# Crystals that contain zirconium: density and mean nearest-neighbour distance

For 16 crystals that contain zirconium, the density and mean nearest-neighbour distance were calculated with PBEsol. The calculations were run in GPAW 26.7.0, and the results are collected in the table. Mean atomic masses are taken from the formulas and are not results of the calculations.

| crystal | structure | density (g/cm³) | mean nearest-neighbour distance (Å) | mean atomic mass (u) |
|---|---|---|---|---|
| Zr2HfNbN4 | P-6m2 | 9.377 | 2.230 | 63.73 |
| Zr2HfC3 | I4/mmm | 8.751 | 2.317 | 66.16 |
| Zr5GaSn3 | P6_3/mcm | 7.855 | 2.838 | 98.00 |
| ZrWTe8 | P422 | 7.510 | 2.834 | 129.59 |
| ZrHfSi2SeS | P4mm | 7.042 | 2.619 | 72.82 |
| ZrAs | NiAs type | 6.815 | 2.729 | 83.07 |
| ZrTi2WSi4 | Pmmm | 6.683 | 2.581 | 60.39 |
| ZrSnTe4 | I-4 | 5.586 | 2.750 | 120.06 |
| ZrHfTiSiO8 | P2 | 5.487 | 1.883 | 39.47 |
| Zr5SiN8 | I-4 | 5.481 | 1.934 | 42.59 |
| SrZrSeO2 | P4/mmm | 5.187 | 2.372 | 57.96 |
| ZrSiO4 | I4_1/a | 5.185 | 1.745 | 30.55 |
| ZrTiGe2O6 | P4/mmm | 5.076 | 2.113 | 38.03 |
| ZrSi5Ge3C3 | Pm | 4.383 | 2.055 | 40.46 |
| RbLaZr2S6 | P4/mmm | 4.129 | 2.657 | 59.92 |
| ZrBe12 | I4/mmm | 2.822 | 2.182 | 15.34 |

Of all crystals in the table, ZrSiO4 has the smallest mean nearest-neighbour distance (1.745 Å) and Zr5GaSn3 the largest (2.838 Å). When the crystals are compared by mean nearest-neighbour distance, those with the larger values are mostly found to have a higher mean atomic mass too.

An exception is found for RbLaZr2S6 and Zr2HfC3: the mean nearest-neighbour distance of RbLaZr2S6 is larger (2.657 Å against 2.317 Å), yet its mean atomic mass is lower (59.92 u against 66.16 u). For ZrBe12 and ZrHfTiSiO8, too, the tendency does not hold. The mean nearest-neighbour distance of ZrBe12 is larger (2.182 Å against 1.883 Å), but a mean atomic mass of 15.34 u is calculated for ZrBe12, which is lower than the 39.47 u obtained for ZrHfTiSiO8. Calculations like these leave open whether all listed crystals can be made, since some of them exist only on paper.